Films with (11-20) faces: work function and density of states near the Fermi level

The table lists the work function and density of states near the Fermi level of 7 films with (11-20) faces, calculated with LDA in GPAW 26.7.0. The crystal structures used here had previously been relaxed with PBEsol.

```
crystal             crystal structure                     film  work function (eV)  DOS within 0.2 eV of the Fermi level (states/eV per atom)
PtTeSe(11-20)                    P3m1                    7.9 Å                 5.3                                                      0.681
MnTe(11-20)                  wurtzite                    6.6 Å                 4.9                                                      0.606
WN(11-20)                     WC type                   11.4 Å                 4.8                                                      0.502
Zr5Be3Ga2B5(11-20)                  –   8 Å, Ga at the surface                 4.7                                                      0.504
Si13Ge2C5(11-20)                    –   8 Å, Ge at the surface                 4.6                                                      0.276
Al6Ag(11-20)                      R-3                    3.8 Å                 4.5                                                      0.362
Lu2ZrB6(11-20)                      –  10 Å, Zr at the surface                 4.1                                                      0.438
```

Density of states near the Fermi level and work function are positively correlated in this set: crystals whose density of states near the Fermi level is higher mostly have a larger work function. The trend does not hold for Lu2ZrB6(11-20) and Si13Ge2C5(11-20). Although the density of states near the Fermi level of Lu2ZrB6(11-20), 0.438 states/eV per atom, is higher than that of Si13Ge2C5(11-20), 0.276 states/eV per atom, the work function of Lu2ZrB6(11-20) (4.1 eV) is smaller than that of Si13Ge2C5(11-20) (4.6 eV). PtTeSe(11-20) and Lu2ZrB6(11-20) mark the two ends of the work function range, at 5.3 eV and 4.1 eV respectively.